Maximum zone-centre phonon frequency without LO shift, volume per atom and formation energy of crystals of two elements

For 16 crystals of two elements, we calculate the maximum zone-centre phonon frequency without LO shift, volume per atom and formation energy with MACE-MPA-0, running the calculations in MACE, and collect the results in the table below.

| crystal | structure | max. phonon at Γ, no LO shift (cm⁻¹) | volume per atom (Å³) | formation energy (eV/atom) |
|---|---|---|---|---|
| SnP2 | Pa-3 | 432.0 | 21.443 | −0.010 |
| CoRu7 | Cmmm | 221.1 | 14.150 | 0.487 |
| Ag2P | P6/mmm | 160.4 | 17.691 | 0.414 |
| Si3Sn5 | P-43m | 292.4 | 29.075 | 0.142 |
| Ta2C | CdI2 type | 574.2 | 13.818 | −0.638 |
| Lu2O3 | P-3m1 | 508.3 | 12.697 | −3.774 |
| Ni2Cu3 | Immm | 236.7 | 11.521 | 0.032 |
| NbAl5 | R-3c | 353.6 | 15.859 | −0.273 |
| CsO2 | I4/mmm | 1175.8 | 24.400 | −1.053 |
| NbGe2 | Fddd | 255.1 | 16.398 | −0.384 |
| TaNb | Cmmm | 147.6 | 18.319 | −0.007 |
| PtRu2 | Immm | 177.7 | 14.485 | 0.027 |
| TiAl3 | I4/mmm | 335.3 | 15.573 | −0.405 |
| Al2Pd | P-62m | 358.7 | 15.412 | −0.618 |
| WMo7 | P2/m | 235.8 | 15.707 | 0.000 |
| Ni4Pd | R-3m | 268.2 | 11.981 | 0.068 |

The table shows an opposing tendency: a higher maximum zone-centre phonon frequency without LO shift usually goes with a lower formation energy. Compare Si3Sn5 with TaNb. The maximum zone-centre phonon frequency without LO shift is higher for Si3Sn5, 292.4 cm⁻¹ against 147.6 cm⁻¹, and still the formation energy of Si3Sn5 is higher: 0.142 eV/atom against −0.007 eV/atom. The highest maximum zone-centre phonon frequency without LO shift belongs to CsO2 (1175.8 cm⁻¹) and the lowest to TaNb (147.6 cm⁻¹).